### Calculated effective hole mass and minimum direct gap of crystals of space group Cm

We calculated the effective hole mass and minimum direct gap for 11 crystals of space group Cm using LAK in VASP, and the results are gathered in the table. Be aware that the structures were not relaxed with the same method. The relaxation was done earlier with r2SCAN.

```
crystal   hole mass (mₑ)  minimum direct gap (eV)
YSc4InN6           0.434                    1.184
Al2InBN4           0.876                    2.847
GaAlSb2            0.166                    0.915
GaAlP2             0.398                    2.459
GaAlN2             0.691                    3.914
Si4Ge5Sn           0.172                    1.050
MgZn3O4            0.882                    2.029
AlIn5As6           0.138                    0.866
Si13Ge             0.228                    1.340
GaAlAs2            0.266                    1.815
Si5Ge6Pb           0.140                    0.441
```

The largest effective hole mass in the table belongs to MgZn3O4, at 0.882 mₑ. At the other end, AlIn5As6 has the smallest effective hole mass, at 0.138 mₑ. There is a general tendency for a larger minimum direct gap to go with a larger effective hole mass. Do not expect it to hold for every pair. GaAlN2 runs against this trend. Its minimum direct gap is larger than that of MgZn3O4 (3.914 eV against 2.029 eV), yet its effective hole mass is smaller (0.691 mₑ against 0.882 mₑ). There is also an exception in GaAlAs2 relative to YSc4InN6. Its minimum direct gap of 1.815 eV is larger than the 1.184 eV of YSc4InN6, but its effective hole mass of 0.266 mₑ is smaller than YSc4InN6's 0.434 mₑ.